Debye temperature, longitudinal speed of sound and formation energy for a set of crystals that contain nitrogen

The table below lists the Debye temperature, longitudinal speed of sound and formation energy of 8 crystals that contain nitrogen, all calculated with PBEsol in VASP 6.6.1.

| crystal | structure | elastic Debye temperature (K) | longitudinal speed of sound (km/s) | formation energy (eV/atom) |
|---|---|---|---|---|
| As3N5 | Imm2 | 492.36 | 5.6 | 0.5776 |
| In3P2N | P3m1 | 287.86 | 4.7 | 0.0073 |
| W3P2N | R32 | 386.00 | 5.6 | −0.1931 |
| YGa3N4 | P-43m | 446.23 | 6.4 | −0.7162 |
| Ta2WN3 | P-6 | 463.28 | 6.0 | −0.9355 |
| LuScInN3 | Imm2 | 535.77 | 6.4 | −1.2603 |
| Sc3InN4 | Cmmm | 727.19 | 8.4 | −1.4969 |
| Hf3VN4 | Pm-3m | 566.32 | 6.5 | −1.7488 |

Of the crystals in the table, As3N5 has the highest formation energy, at 0.5776 eV/atom, and Hf3VN4 has the lowest, at −1.7488 eV/atom. In most cases, a crystal whose formation energy is higher has a lower longitudinal speed of sound. Compared with In3P2N, As3N5 has the higher formation energy (0.5776 eV/atom against 0.0073 eV/atom), yet its longitudinal speed of sound of 5.6 km/s is higher than the 4.7 km/s of In3P2N.